Calculations with PBEsol in the unnamed plane-wave code provided the elastic constant C13 and elastic constant C44 of the 17 crystals of space group P-6m2 collected in the following table.

| crystal | C13 (GPa) | C44 (GPa) |
|---|---|---|
| ScIn3C3 | 52.9 | 14.7 |
| Y2Sc2Si3 | 43.7 | 24.9 |
| LaPtSb | 54.9 | 38.3 |
| TiAgPt2 | 134.6 | 38.7 |
| CuAuSn2 | 60.1 | 42.6 |
| NbVRuC | 170.5 | 45.7 |
| TiTaCN | 98.9 | 48.4 |
| Y2ScAlO6 | 127.1 | 100.5 |
| Zr2TiNbN4 | 152.8 | 116.0 |
| YAlN2 | 84.6 | 118.1 |
| ZrVC2 | 84.7 | 131.0 |
| Zr2HfTaN4 | 155.6 | 140.1 |
| HfNbV2N4 | 172.4 | 157.3 |
| VMo3N4 | 214.1 | 167.5 |
| Mo2AlC | 124.7 | 167.8 |
| Ta2NbN3 | 156.1 | 248.6 |
| CrMo3C2N2 | 202.7 | 255.7 |

In general, the elastic constant C13 tends to be higher where the elastic constant C44 is higher. A counterexample is provided by Mo2AlC and NbVRuC. With an elastic constant C44 of 167.8 GPa, Mo2AlC exceeds the 45.7 GPa of NbVRuC in this respect, yet its elastic constant C13 is lower: 124.7 GPa, as opposed to 170.5 GPa for NbVRuC.